### Comparing formation energy and lattice parameter a in crystals of space group P3m1 that contain carbon

Each row of the table is one of 15 crystals of space group P3m1 that contain carbon, and the columns give the formation energy and lattice parameter a. These numbers were not measured but calculated, with optB86b-vdW in VASP.

| crystal | formation energy (eV/atom) | a (Å) |
|---|---|---|
| NbMo2CN2 | −0.668 | 2.9138 |
| Ti3Mo3C2N4 | −0.934 | 2.9144 |
| Ta2NbCN2 | −1.035 | 2.9752 |
| Hf3Mo3C2N4 | −0.819 | 3.0046 |
| Ti3Al2W3C4 | −0.555 | 3.0092 |
| Zr3Mo3C2N4 | −0.791 | 3.0206 |
| NbVC | −0.454 | 3.0213 |
| Si2GeC | 0.169 | 3.0389 |
| VSiC2 | −0.062 | 3.1122 |
| AlWCN | −0.327 | 3.1123 |
| Hf3Al2W3C4 | −0.517 | 3.1224 |
| Zr3Al2W3C4 | −0.481 | 3.1457 |
| Si2Ge2SnC | 0.275 | 3.2045 |
| NbSiC2 | −0.040 | 3.2057 |
| Ge2SnPb5C4 | 1.025 | 3.6873 |

The lattice parameter a spans a range from 2.9138 Å for NbMo2CN2 up to 3.6873 Å for Ge2SnPb5C4. These are the smallest and largest values in the table. In this table, a higher formation energy mostly comes with a larger lattice parameter a. We should read this as a tendency, since not every pair of crystals follows it. Si2GeC does not follow this pattern. Its formation energy of 0.169 eV/atom is higher than the −0.481 eV/atom of Zr3Al2W3C4, yet its lattice parameter a, 3.0389 Å, is smaller than that of Zr3Al2W3C4 (3.1457 Å). It helps to compare groups. Among the 3 crystals that contain germanium, the lattice parameter a averages 3.3102 Å, whereas the remaining crystals average 3.0465 Å.